### Comparing effective electron mass, effective hole mass and band gap across crystals of space group P6_3mc

The following table covers 7 crystals of space group P6_3mc. It shows their calculated effective electron mass, effective hole mass and band gap, obtained with AM05 in VASP. These results rest on structures relaxed with PBEsol, which is another method than the one used here. The mean atomic mass follows from the formula alone. No calculation of the crystal is needed for it.

```json
[
  {"crystal": "HfSiC2", "mean atomic mass (u)": 58, "electron mass (mₑ)": 0.3, "hole mass (mₑ)": 0.4, "band gap (eV)": 1.013},
  {"crystal": "TiSiC2", "mean atomic mass (u)": 25, "electron mass (mₑ)": 0.4, "hole mass (mₑ)": 0.7, "band gap (eV)": 0.977},
  {"crystal": "Al2BN3", "mean atomic mass (u)": 18, "electron mass (mₑ)": 0.5, "hole mass (mₑ)": 0.8, "band gap (eV)": 4.257},
  {"crystal": "ScAl2N3", "mean atomic mass (u)": 23, "electron mass (mₑ)": 0.9, "hole mass (mₑ)": 2.0, "band gap (eV)": 3.198},
  {"crystal": "Al2InN3", "mean atomic mass (u)": 35, "electron mass (mₑ)": 0.2, "hole mass (mₑ)": 0.7, "band gap (eV)": 1.327},
  {"crystal": "Al2GaN3", "mean atomic mass (u)": 28, "electron mass (mₑ)": 0.3, "hole mass (mₑ)": 0.8, "band gap (eV)": 3.240},
  {"crystal": "MgS", "mean atomic mass (u)": 28, "electron mass (mₑ)": 0.3, "hole mass (mₑ)": 0.8, "band gap (eV)": 3.472}
]
```

ScAl2N3 has the largest effective electron mass in the table, 0.9 mₑ. At the other end, Al2InN3 has the smallest effective electron mass, 0.2 mₑ. Most crystals with a larger effective electron mass have a lower mean atomic mass. This is a tendency, not a strict rule. HfSiC2 and Al2InN3 go against this tendency. HfSiC2 has the larger effective electron mass of the two (0.3 mₑ and 0.2 mₑ), but its mean atomic mass of 58 u is higher than that of Al2InN3, which is 35 u.